I ran MS-B86bl calculations in VASP for 9 crystals of space group Cmcm, and the table gives the resulting lattice parameter b and volume per atom.

```
crystal,b (Å),volume per atom (Å³)
YGe,10.75,22.725
HfGe,9.99,17.911
TiGe,9.61,16.052
TaGe,9.40,16.508
HfB,9.11,12.854
NbB,8.72,11.382
TiB,8.49,10.673
NiB,7.35,7.942
NiC,6.95,8.168
```

At the upper end of the lattice parameter b values is YGe with 10.75 Å. At the lower end is NiC with 6.95 Å. Crystals with a larger volume per atom tend to have a larger lattice parameter b as well, although the trend is not strict. An exception is TaGe: its volume per atom (16.508 Å³) is larger than that of TiGe (16.052 Å³), yet its lattice parameter b (9.40 Å) is smaller than that of TiGe (9.61 Å). A mean lattice parameter b of 9.94 Å is found for the 4 crystals that contain germanium, compared with 8.12 Å for the remainder.